The following table gives density and volume per atom for 12 crystals of two elements. These are calculated values, obtained with VASP at the revPBE level. The mean atomic mass is derived from the formula, not from the calculations.

| crystal | structure | density (g/cm³) | volume per atom (Å³) | mean atomic mass (u) |
|---|---|---|---|---|
| BP | wurtzite | 2.92 | 11.89 | 20.9 |
| ScAl | CsCl type | 3.03 | 19.71 | 36.0 |
| CO2 | I-42d | 3.03 | 8.03 | 14.7 |
| Al2O3 | R-3 | 3.62 | 9.35 | 20.4 |
| BaTe | rock salt | 4.79 | 45.97 | 132.5 |
| BaO2 | I4/mmm | 5.21 | 17.98 | 56.4 |
| EuS | rock salt | 5.93 | 25.75 | 92.0 |
| CdO | rock salt | 7.62 | 14.00 | 64.2 |
| InPd | rock salt | 8.63 | 21.28 | 110.6 |
| Cu3Au | Cu3Au type | 11.62 | 13.85 | 96.9 |
| HfC | rock salt | 12.45 | 12.70 | 95.3 |
| WC | WC type | 15.28 | 10.64 | 97.9 |

WC shows the highest density in the table, at 15.28 g/cm³, whilst BP shows the lowest, at 2.92 g/cm³. The data suggest that the density is generally higher for crystals with a higher mean atomic mass. BaTe and HfC are an exception: the mean atomic mass of BaTe is higher (132.5 u against 95.3 u), but its density of 4.79 g/cm³ is lower than that of HfC (12.45 g/cm³). Volume per atom accounts for the difference. At 45.97 Å³, the atoms of BaTe take up more room than those of HfC at 12.70 Å³, so BaTe is less dense even with its heavier atoms. Averaged over the 3 crystals that contain carbon, the density is 10.25 g/cm³. For the others the mean is 5.93 g/cm³. With revPBE, calculated volumes are generally somewhat too large and the densities correspondingly somewhat too low.